Using VASP 6.6.1 and rev-vdW-DF2, I worked out the formation energy, density and mean nearest-neighbour distance of 13 crystals that contain germanium. The results are gathered in the table.

```
crystal      structure  formation energy (eV/atom)  density (g/cm³)  mean nearest-neighbour distance (Å)
GeBi2Te4           R3m                       -0.17            7.289                                 3.04
GaGe3BiTe6         R3m                       -0.13            6.608                                 2.90
GeBiTe3            R-3                       -0.14            6.568                                 2.70
GeSn6C7            R3m                        1.00            6.494                                 1.97
In4GeTe6S        P-3m1                       -0.24            6.278                                 2.91
GeSb2Te3Se          Pm                       -0.14            6.165                                 2.93
CdCu2GeTe4       I-42m                       -0.13            5.892                                 2.62
CdCuAgGeTe4        I-4                       -0.12            5.885                                 2.64
Si4Ge2PbC3         R3m                        0.13            5.452                                 2.11
GaIn7GeSe7        P3m1                       -0.35            5.428                                 2.66
GePbP2             R3m                        0.14            5.105                                 2.43
GeSnS2          Pmn2_1                       -0.49            4.679                                 2.56
MgGeO3            P4mm                       -2.05            4.210                                 1.87
```

The mean nearest-neighbour distance and the density largely move in step: the larger the one, the higher the other, as a rule. The tendency does not hold for GaIn7GeSe7 compared with GeSn6C7. Although the mean nearest-neighbour distance of GaIn7GeSe7 is larger (2.66 Å against 1.97 Å), its density, 5.428 g/cm³, is lower than the 6.494 g/cm³ of GeSn6C7. I found another exception in GeSb2Te3Se and GeBiTe3. Although GeSb2Te3Se has the larger mean nearest-neighbour distance of the two, 2.93 Å versus 2.70 Å, its density is lower: 6.165 g/cm³ against 6.568 g/cm³ for GeBiTe3.